Effective hole mass, band gap and effective electron mass in crystals of two elements, calculated values

The table lists effective hole mass, band gap and effective electron mass for 15 crystals of two elements. All values were calculated with TASK in GPAW 26.7.0. Structures were relaxed with PBEsol before these calculations.

```json
[
  {"crystal": "PtAs2", "structure": "Pa-3", "hole mass (mₑ)": 0.19, "band gap (eV)": 0.49, "electron mass (mₑ)": 0.120},
  {"crystal": "GaN", "structure": "zinc blende", "hole mass (mₑ)": 0.40, "band gap (eV)": 2.92, "electron mass (mₑ)": 0.193},
  {"crystal": "GaN", "structure": "wurtzite", "hole mass (mₑ)": 0.46, "band gap (eV)": 3.14, "electron mass (mₑ)": 0.204},
  {"crystal": "CdS", "structure": "wurtzite", "hole mass (mₑ)": 0.48, "band gap (eV)": 2.72, "electron mass (mₑ)": 0.216},
  {"crystal": "CsAu", "structure": "CsCl type", "hole mass (mₑ)": 0.25, "band gap (eV)": 2.47, "electron mass (mₑ)": 0.277},
  {"crystal": "Ga2O3", "structure": "C2/m", "hole mass (mₑ)": 3.05, "band gap (eV)": 3.95, "electron mass (mₑ)": 0.287},
  {"crystal": "AlAs", "structure": "zinc blende", "hole mass (mₑ)": 0.30, "band gap (eV)": 2.45, "electron mass (mₑ)": 0.308},
  {"crystal": "AlN", "structure": "wurtzite", "hole mass (mₑ)": 0.71, "band gap (eV)": 5.78, "electron mass (mₑ)": 0.318},
  {"crystal": "BeSe", "structure": "zinc blende", "hole mass (mₑ)": 0.38, "band gap (eV)": 3.91, "electron mass (mₑ)": 0.332},
  {"crystal": "Na2Se", "structure": "antifluorite", "hole mass (mₑ)": 1.26, "band gap (eV)": 4.61, "electron mass (mₑ)": 0.333},
  {"crystal": "BeTe", "structure": "zinc blende", "hole mass (mₑ)": 0.28, "band gap (eV)": 3.03, "electron mass (mₑ)": 0.345},
  {"crystal": "Li3N", "structure": "P6_3/mmc", "hole mass (mₑ)": 1.25, "band gap (eV)": 2.58, "electron mass (mₑ)": 0.382},
  {"crystal": "CaSe", "structure": "rock salt", "hole mass (mₑ)": 0.48, "band gap (eV)": 3.34, "electron mass (mₑ)": 0.404},
  {"crystal": "BaSe", "structure": "rock salt", "hole mass (mₑ)": 0.57, "band gap (eV)": 3.35, "electron mass (mₑ)": 0.410},
  {"crystal": "SrS", "structure": "rock salt", "hole mass (mₑ)": 0.63, "band gap (eV)": 3.94, "electron mass (mₑ)": 0.420}
]
```

A larger effective hole mass mostly goes with a larger band gap in this table. Li3N goes against this: its effective hole mass is larger than that of BeSe (1.25 mₑ against 0.38 mₑ), yet its band gap is smaller (2.58 eV against 3.91 eV). The largest band gap is that of AlN, at 5.78 eV. The smallest band gap is that of PtAs2, at 0.49 eV.